## Calculated defect formation energy and density of states near the Fermi level of point defects in crystals that contain tin

We compute the defect formation energy and density of states near the Fermi level of 11 point defects in crystals that contain tin with PBE+D3(BJ), using VASP, and collect the results in the table below.

| crystal | crystal structure | defect | defect formation energy (eV) | DOS within 0.4 eV of the Fermi level (states/eV per atom) |
|---|---|---|---|---|
| SnO | P4/nmm | O interstitial, +0.5% biaxial strain in the (001) plane, cell of 33 atoms | 1.103 | 0.015 |
| W2MoSnS8 | P3m1 | S vacancy (site 6 of 8), cell of 35 atoms | 3.547 | 0.164 |
| Pt2SnSe6 | R-3 | Se-on-Sn antisite, cell of 36 atoms | 1.713 | 0.218 |
| TaSnS4 | P2/m | Sn-on-Ta antisite, cell of 24 atoms | 1.844 | 0.263 |
| Pt2Sn2Se7S | P3m1 | Se interstitial, cell of 37 atoms | 1.660 | 0.288 |
| PtSnSe4 | P-3m1 | Sn interstitial, cell of 25 atoms | 1.130 | 0.343 |
| ZrSnTe2S2 | P3m1 | Sn-on-Te antisite (next to 3 Sn), cell of 24 atoms | 0.030 | 0.343 |
| TiSnSe4 | P-3m1 | Se vacancy (next to 3 Ti), cell of 23 atoms | 2.561 | 0.390 |
| NbSnSe2S2 | P3m1 | Sn-on-Se antisite (next to 3 Nb), cell of 24 atoms | 1.439 | 0.407 |
| TiSn2Se6 | R-3 | Ti-on-Sn antisite, cell of 36 atoms | −2.337 | 0.415 |
| ZrSnSe4 | C2/m | Zr vacancy, cell of 35 atoms | 7.042 | 0.451 |

We find no clear trend linking the density of states near the Fermi level to the defect formation energy across these crystals. The Zr vacancy in ZrSnSe4 has the highest density of states near the Fermi level in the table (0.451 states/eV per atom), and the O interstitial in SnO has the lowest density of states near the Fermi level (0.015 states/eV per atom). The Sn-on-Se antisite in NbSnSe2S2 and the Ti-on-Sn antisite in TiSn2Se6 show that a similar density of states near the Fermi level (0.407 states/eV per atom, 0.415 states/eV per atom) does not imply a similar defect formation energy (1.439 eV, −2.337 eV).